Effective hole mass and minimum direct gap for a set of sheets that contain sulfur

Using GPAW with GLLB-SC, I obtained effective hole mass and minimum direct gap for 13 sheets that contain sulfur. These are listed in the table. Before these calculations, I had relaxed the crystal structures with PBE+D3(BJ).

```
crystal            form  hole mass (mₑ)  minimum direct gap (eV)
Mo2TeSeS2      2 layers           1.495                      0.8
TiSn2S6        2 layers           0.375                      1.7
Hf3SeS5        2 layers           0.278                      2.0
HfS3       single layer           0.524                      2.1
ZrSeS      single layer           0.256                      2.2
W2MoTeS5   single layer           0.530                      2.4
PtSnSeS3   single layer           0.567                      2.4
W2SeS3     single layer           0.430                      2.5
PtSnS4     single layer           0.526                      2.5
WS2        single layer           0.411                      2.6
ZrS2           2 layers           0.325                      2.9
HfS2           2 layers           0.309                      3.1
GaS        single layer           4.091                      4.4
```

In this table, knowing the minimum direct gap of a crystal tells me little about its effective hole mass. I find the largest effective hole mass for GaS (4.091 mₑ) and the smallest for ZrSeS (0.256 mₑ).